For 18 crystals of space group I4/mmm that contain carbon, the table reports mean nearest-neighbour distance and density as obtained from calculations with PET-OMat-S. These calculations were carried out in UPET 0.3.1. The mean atomic mass is included for reference. It is obtained from the formula rather than computed.

| crystal | mean nearest-neighbour distance (Å) | mean atomic mass (u) | density (g/cm³) |
|---|---|---|---|
| Ta2WC3 | 2.20 | 97.0 | 14.67 |
| Hf4CN3 | 2.27 | 96.0 | 13.40 |
| Hf4CN2 | 2.24 | 107.7 | 13.14 |
| Ta4NbC5 | 2.23 | 87.7 | 12.92 |
| HfMo2CN2 | 2.14 | 68.4 | 10.45 |
| TaNb3C2N2 | 2.22 | 64.0 | 9.50 |
| Hf2Ti3C2N3 | 2.13 | 56.7 | 8.64 |
| HfTi2CN2 | 2.12 | 52.4 | 8.14 |
| TbNi2B2C | 1.86 | 51.7 | 7.86 |
| Nb2VCN2 | 2.11 | 46.1 | 7.19 |
| GdC2 | 1.70 | 60.4 | 6.88 |
| Mg2CoNi4RhC2 | 2.07 | 46.9 | 6.84 |
| Mg2FeNi4RhC2 | 2.07 | 46.6 | 6.79 |
| Cd4CBr4 | 2.68 | 86.8 | 6.41 |
| Ti2Nb2C3N | 2.18 | 41.4 | 6.39 |
| YC2 | 1.68 | 37.6 | 4.48 |
| Li2CN2 | 1.57 | 10.8 | 1.50 |
| KC2 | 1.86 | 21.0 | 1.46 |

At 14.67 g/cm³, the density of Ta2WC3 is the highest in the set. At 1.46 g/cm³, that of KC2 is the lowest. The data show a tendency for the mean atomic mass and the density to move together. A crystal with a higher mean atomic mass mostly has a higher density.

The trend does not hold for Cd4CBr4 relative to HfTi2CN2. The mean atomic mass is higher for Cd4CBr4 (86.8 u) than for HfTi2CN2 (52.4 u). The density of Cd4CBr4 (6.41 g/cm³) is nonetheless lower than that of HfTi2CN2 (8.14 g/cm³). The lower density of Cd4CBr4 follows from the room its atoms occupy. Its volume per atom is 22.477 Å³, against 10.687 Å³ for HfTi2CN2. The heavier atoms of Cd4CBr4 do not offset this.